Below we give the mean nearest-neighbour distance and band gap for 10 crystals of space group P-4m2 that contain nitrogen, as calculated with SCAN in VASP. The mean atomic mass does not come from the calculations but follows directly from the formula.

| crystal | mean atomic mass (u) | mean nearest-neighbour distance (Å) | band gap (eV) |
|---|---|---|---|
| In2AsN | 79.64 | 2.33 | 0.00 |
| Al2AsN | 35.72 | 2.08 | 0.00 |
| In2SbN | 91.35 | 2.38 | 0.00 |
| BSbN2 | 40.15 | 1.79 | 0.00 |
| AlIn5N6 | 57.09 | 2.10 | 0.26 |
| InBN2 | 38.41 | 1.78 | 1.08 |
| ScAlN2 | 24.99 | 1.97 | 2.46 |
| GaAlN2 | 31.18 | 1.90 | 3.34 |
| GaAl3N4 | 25.84 | 1.90 | 3.81 |
| AlB3N4 | 14.43 | 1.62 | 3.90 |

The mean nearest-neighbour distance and the mean atomic mass follow a common trend: where the mean nearest-neighbour distance is larger, the mean atomic mass is usually higher too. Compared with InBN2, ScAlN2 has a larger mean nearest-neighbour distance (1.97 Å against 1.78 Å), yet a lower mean atomic mass (24.99 u against 38.41 u), contrary to the trend. The mean nearest-neighbour distance ranges from 1.62 Å for AlB3N4 to 2.38 Å for In2SbN.